## Calculated density and volume per atom for crystals that contain carbon

This entry lists 10 crystals that contain carbon together with their density and volume per atom, which I obtained from LDA calculations in CP2K. The column with mean atomic mass is taken from the formula, not from any calculation.

| crystal | structure | density (g/cm³) | volume per atom (Å³) | mean atomic mass (u) |
|---|---|---|---|---|
| Si5Ge8Sn6C | Pm | 5.20 | 23.1 | 72.29 |
| SnC | P-6m2 | 5.90 | 18.4 | 65.36 |
| Si3C | Pm | 2.78 | 14.4 | 24.07 |
| Si4PbC7 | P-6 | 4.16 | 13.4 | 33.63 |
| Ti2SiC | P6_3/mmc | 4.59 | 12.3 | 33.96 |
| Ti6AlSiC4 | P-6m2 | 4.59 | 11.8 | 32.53 |
| TiC | P3m1 | 4.63 | 10.7 | 29.94 |
| Si3C5 | P-43m | 3.37 | 8.9 | 18.04 |
| GeC3 | P-4m2 | 5.46 | 8.3 | 27.17 |
| CO2 | P3_121 | 3.49 | 7.0 | 14.67 |

Crystals with a larger volume per atom mostly have a higher mean atomic mass as well, though not without exceptions. Si3C does not fit this: its volume per atom is larger than that of Ti6AlSiC4 (14.4 Å³ against 11.8 Å³), yet its mean atomic mass is lower (24.07 u against 32.53 u). Si5Ge8Sn6C has the largest volume per atom in the table, 23.1 Å³, and CO2 the smallest, 7.0 Å³.